Calculated mean nearest-neighbour distance, maximum zone-centre phonon frequency without LO shift and bulk modulus for crystals of three elements

This entry holds the mean nearest-neighbour distance, maximum zone-centre phonon frequency without LO shift and bulk modulus of 13 crystals of three elements, as calculated with PET-MAD-S 1.6 in UPET 0.3.1.

| crystal | structure | mean nearest-neighbour distance (Å) | max. phonon at Γ, no LO shift (cm⁻¹) | bulk modulus (GPa) |
|---|---|---|---|---|
| Ca2AgSb | Heusler | 3.2663 | 172.23 | 40 |
| AlTlBi2 | P4/mmm | 3.2242 | 178.42 | 31 |
| Ca4GaSb | R-3m | 3.1147 | 182.04 | 32 |
| TaAl6W | C2/m | 2.6894 | 381.62 | 142 |
| MgAgP | P4/nmm | 2.6193 | 333.39 | 84 |
| Mg2PCl | P3m1 | 2.4991 | 352.03 | 54 |
| Pd3PtGe4 | Pm | 2.4933 | 229.44 | 123 |
| Ti3PtSi4 | P2_1/m | 2.4750 | 433.45 | 145 |
| RuOsAs4 | P2/m | 2.4589 | 312.76 | 154 |
| Si10Ge5Pb | P1 | 2.3835 | 491.99 | 76 |
| Y2InN3 | I4/mmm | 2.3476 | 568.55 | 157 |
| TaNbN2 | P-3m1 | 2.2027 | 667.54 | 261 |
| LiCuH2 | P4/mmm | 1.9200 | 1108.74 | 81 |

On the whole, the mean nearest-neighbour distance falls as the bulk modulus rises: where the bulk modulus is higher, the mean nearest-neighbour distance is mostly smaller. For TaAl6W and Si10Ge5Pb the order is different: TaAl6W has the higher bulk modulus (142 GPa versus 76 GPa), while its mean nearest-neighbour distance (2.6894 Å) is larger than that of Si10Ge5Pb (2.3835 Å). The bulk modulus is highest for TaNbN2, with 261 GPa, and lowest for AlTlBi2, with 31 GPa.